Density of states near the Fermi level, volume per atom and formation energy of crystals that contain ruthenium from calculation

We report the density of states near the Fermi level, volume per atom and formation energy of 9 crystals that contain ruthenium. Each value was calculated with WC, as implemented in SIESTA 5.4.2.

```
crystal       structure  DOS within 0.2 eV of the Fermi level (states/eV per atom)  volume per atom (Å³)  formation energy (eV/atom)
Ni3Ru        Cu3Au type                                                       1.78                  11.2                        0.15
Pd3Ru        Cu3Au type                                                       1.53                  14.3                        0.20
Ti2Ru      antifluorite                                                       1.49                  17.7                       -0.08
AlNiCuRu           P4mm                                                       0.99                  12.2                       -0.18
NaScRu2O6         I-42m                                                       0.68                  10.9                       -1.74
RuBiO3              R3c                                                       0.64                  11.9                       -1.15
Ba2LiRuO6         Fm-3m                                                       0.54                  12.9                       -2.10
Al2NiRu          P4/mmm                                                       0.36                  12.6                       -0.70
NiRuSi4            R-3m                                                       0.35                  14.1                       -0.36
```

Crystals with a higher formation energy tend to have a higher density of states near the Fermi level as well. Compared with NaScRu2O6, NiRuSi4 has a higher formation energy (-0.36 eV/atom against -1.74 eV/atom) but a lower density of states near the Fermi level (0.35 states/eV per atom against 0.68 states/eV per atom), contrary to the trend. The highest density of states near the Fermi level in the set belongs to Ni3Ru, at 1.78 states/eV per atom, while NiRuSi4 has the lowest density of states near the Fermi level, at 0.35 states/eV per atom.

Such calculations leave open whether each crystal can be prepared. Some of them exist only on paper.